I calculated the band gap, electron affinity and ionisation energy of 11 films with (100) faces with revTPSS, using VASP, and the values are collected below. I used structures that had been relaxed beforehand with PBE.

| crystal | crystal structure | film | band gap (eV) | electron affinity (eV) | ionisation energy (eV) |
|---|---|---|---|---|---|
| SiO2(100) | P4_12_12 | 12.7 Å | 2.49 | 4.790 | 7.284 |
| AlBiO3(100) | C2/m | 11.8 Å | 2.52 | 3.385 | 5.908 |
| CsAuBr3(100) | I4/mmm | 4.0 Å | 0.53 | 5.090 | 5.625 |
| GeSe2(100) | Fdd2 | 12.7 Å | 1.27 | 4.223 | 5.491 |
| AlIn2N3(100) | – | 10 Å, In at the surface | 0.81 | 4.328 | 5.142 |
| HfO2(100) | P4_2/nmc | 9.0 Å | 3.28 | 1.722 | 4.997 |
| BaSrZrHfO6(100) | I-4 | 5.9 Å | 3.76 | 1.188 | 4.948 |
| Al2SbAs(100) | P-4m2 | 14.8 Å | 0.53 | 4.422 | 4.948 |
| ZrO2(100) | P4_2/nmc | 5.4 Å | 2.80 | 2.117 | 4.915 |
| NaBiS2(100) | Fdd2 | 8.1 Å | 1.89 | 2.997 | 4.885 |
| Al3As2N(100) | I-4m2 | 7.5 Å | 0.58 | 4.168 | 4.745 |

Broadly, the band gap falls as the electron affinity rises across the table, though not in every case. One exception is SiO2(100): its electron affinity is larger than that of Al3As2N(100) (4.790 eV against 4.168 eV), yet its band gap is larger (2.49 eV against 0.58 eV). The mean band gap is 2.97 eV for the 5 crystals that contain oxygen and 0.94 eV for the remaining ones.